### Computed density of states near the Fermi level and volume per atom for a set of crystals that contain thallium

For 9 crystals that contain thallium, the density of states near the Fermi level and volume per atom were determined by calculation. The method was PBE and the code was VASP. Calculations of this sort leave open whether every crystal here can be made, and some remain purely theoretical.

```
crystal       structure  DOS within 0.2 eV of the Fermi level (states/eV per atom)  volume per atom (Å³)
GaTlBi2          P4/mmm                                                      0.480                  29.6
Ga2Tl2SbAsP2       Pmm2                                                      0.089                  27.5
YTlGe              Cmcm                                                      0.502                  24.6
GaTlTe2            R-3m                                                      0.250                  30.3
Li4Tl2TeC          R-3m                                                      0.338                  19.8
Ga2TlSb3          I-4m2                                                      0.061                  32.8
Be3TlBi2P         P-6m2                                                      0.361                  22.5
MnTl2CoI6         P-3m1                                                      0.755                  37.4
TlCu2Se2         I4/mmm                                                      0.490                  21.9
```

For the crystals listed, knowledge of the density of states near the Fermi level gives little indication of the volume per atom. Of the crystals considered, MnTl2CoI6 has the highest density of states near the Fermi level, at 0.755 states/eV per atom, whereas Ga2TlSb3 has the lowest, at 0.061 states/eV per atom.